Calculated density and band gap of crystals of space group I-4 that contain tellurium

All the values in the table below come from calculations, not measurements: r2SCAN in VASP was used to work out the density and band gap of 11 crystals of space group I-4 that contain tellurium. Whether every one of these crystals can be made is not something these calculations reveal, and some exist only on paper.

| crystal | density (g/cm³) | band gap (eV) |
|---|---|---|
| Al2CdTe4 | 4.9 | 2.2 |
| GaInAg2Te4 | 5.8 | 0.6 |
| Al2CuAuTe4 | 6.0 | 1.2 |
| AlGaCdTe4 | 5.2 | 1.9 |
| Cd4HgTe5 | 6.1 | 0.8 |
| Ca2WTeO8 | 5.5 | 3.6 |
| AlInCdTe4 | 5.3 | 1.8 |
| CdHg4Te4Se | 7.3 | 0.0 |
| AlTlCdTe4 | 5.8 | 0.7 |
| In2CdTe4 | 5.6 | 1.3 |
| Zn2AlCuTe4 | 5.4 | 1.5 |

Of the crystals in the table, CdHg4Te4Se has the highest density, at 7.3 g/cm³, and Al2CdTe4 has the lowest, at 4.9 g/cm³. As a rule, crystals with a larger band gap have a lower density, though there are exceptions.

Compared with GaInAg2Te4, Cd4HgTe5 has the larger band gap (0.8 eV against 0.6 eV), yet its density of 6.1 g/cm³ is higher than the 5.8 g/cm³ of GaInAg2Te4. Look at AlGaCdTe4 5.2 g/cm³, AlInCdTe4 5.3 g/cm³, AlTlCdTe4 5.8 g/cm³. Here one element is replaced by the next one down its group each time, and the density goes up with every step. Averaged over the 6 crystals that contain aluminium, the density is 5.4 g/cm³, compared with 6.1 g/cm³ for the remaining crystals.